# Computed Debye temperature and volume per atom for a set of crystals that contain germanium

Calculations with rigid-ion Morse in LAMMPS provided the Debye temperature and volume per atom of 13 crystals that contain germanium, which are presented in the following table.

| crystal | elastic Debye temperature (K) | volume per atom (Å³) |
|---|---|---|
| SiGeO4 (Cmmm) | 867.1 | 8.9 |
| Zn4Si3GeO12 (R3) | 649.1 | 9.0 |
| SiGe3O8 (P2/m) | 833.1 | 9.1 |
| SiGe2SnO8 (C2/c) | 761.4 | 9.7 |
| Li2Al2SiGe3O12 (P1) | 545.3 | 10.6 |
| ZnGe2O5 (Cmcm) | 600.7 | 10.6 |
| CaMgGe4O10 (P1) | 580.1 | 11.3 |
| GeSn3O8 (C2/m) | 634.2 | 11.3 |
| Mg3ZnGe4O12 (C2) | 450.1 | 11.4 |
| Zr3GeO8 (P2/m) | 678.8 | 11.9 |
| Li4Si3GeO10 (P1) | 558.8 | 11.9 |
| Ca6GeO8 (Fm-3m) | 600.4 | 13.9 |
| GeSnO4 (F-43m) | 309.0 | 24.7 |

Of all entries, SiGeO4 has the highest Debye temperature and GeSnO4 the lowest Debye temperature, at 867.1 K and 309.0 K respectively. On the whole, a larger volume per atom is accompanied by a lower Debye temperature. An exception is Zr3GeO8. Its volume per atom (11.9 Å³) is larger than that of Li2Al2SiGe3O12 (10.6 Å³), yet its Debye temperature, 678.8 K, is higher than the 545.3 K of Li2Al2SiGe3O12. Crystals that contain silicon, 6 in number, show a mean Debye temperature of 702.5 K, while the others show 550.5 K.